Calculations with r2SCAN in the unnamed code gave maximum atomic spin moment and maximum gap near the Fermi level for 12 phosphorus-doped crystals that contain oxygen, as tabulated below. Crystal structures were relaxed beforehand with PBE.

| crystal | crystal structure | defect | max. spin moment of an atom (μB) | max. gap near the Fermi level (eV) |
|---|---|---|---|---|
| MnO2 | P4_2nm | P-doped, cell of 36 atoms | 3.135 | 0.313 |
| Na2LiRh3O6 | C2/m | P-doped, cell of 36 atoms | 0.143 | 0.993 |
| MgZnCd2S2O2 | Amm2 | P-doped, cell of 32 atoms | 0.253 | 1.000 |
| ZrHfTi2O8 | Pmm2 | P-doped, cell of 24 atoms | 0.469 | 1.191 |
| ZrHfSi2O8 | I-4 | P-doped, cell of 24 atoms | 0.292 | 1.230 |
| TaNbO5 | P2_1/m | P-doped, cell of 28 atoms | 0.429 | 1.307 |
| RbNaH2O2 | Pm | P-doped, +1% biaxial strain in the (001) plane, cell of 36 atoms | 0.084 | 1.464 |
| ZrHf3O8 | P1 | P-doped, cell of 24 atoms | 0.386 | 1.657 |
| ScAlO3 | R32 | P-doped, cell of 40 atoms | 0.337 | 1.727 |
| HfO2 | Pca2_1 | P-doped, cell of 24 atoms | 0.387 | 1.777 |
| HfSiO4 | I4_1/amd | P-doped, cell of 36 atoms | 0.293 | 2.176 |
| Al2O3 | R-3c | P-doped, cell of 40 atoms | 0.314 | 2.749 |

No clear link between maximum gap near the Fermi level and maximum atomic spin moment appears in these data. P-doped MnO2 has the largest maximum atomic spin moment, 3.135 μB, and P-doped RbNaH2O2 the smallest, 0.084 μB.